Data for crystals of two elements: calculated density of states near the Fermi level and Fermi velocity

Listed here are 9 crystals of two elements with their density of states near the Fermi level and Fermi velocity. These are calculated values, obtained with PBE in CP2K 2026.2, not measurements. Before these calculations, the structures had been relaxed with another method, PBEsol. Unlike the other columns, the mean atomic mass was not calculated but simply taken from the formula.

```
crystal  structure  DOS within 0.2 eV of the Fermi level (states/eV per atom)  mean atomic mass (u)  mean Fermi velocity (×10⁵ m/s)
AlHg3       I4/mmm                                                      0.332                157.19                          12.521
WMo           Cmmm                                                      0.531                139.90                           7.840
TaNb        P4/nmm                                                      1.319                136.93                           5.227
TiTa          R-3m                                                      1.487                114.41                           4.218
MnPd        P4/mmm                                                      0.378                 80.68                           6.298
LiCd         Fd-3m                                                      0.324                 59.67                          10.462
MoN         I4/mmm                                                      0.447                 54.98                           4.928
TiAl        P4/nmm                                                      0.926                 37.42                           3.272
MnN      rock salt                                                      0.592                 34.47                           5.372
```

The Fermi velocity and the density of states near the Fermi level tend to run in opposite directions here. Where the Fermi velocity is higher, the density of states near the Fermi level is mostly lower. Compare MnN with MoN: the Fermi velocity of MnN is higher (5.372 ×10⁵ m/s against 4.928 ×10⁵ m/s), while its density of states near the Fermi level is higher (0.592 states/eV per atom against 0.447 states/eV per atom). This runs against the tendency. The density of states near the Fermi level ranges from 0.324 states/eV per atom for LiCd to 1.487 states/eV per atom for TiTa.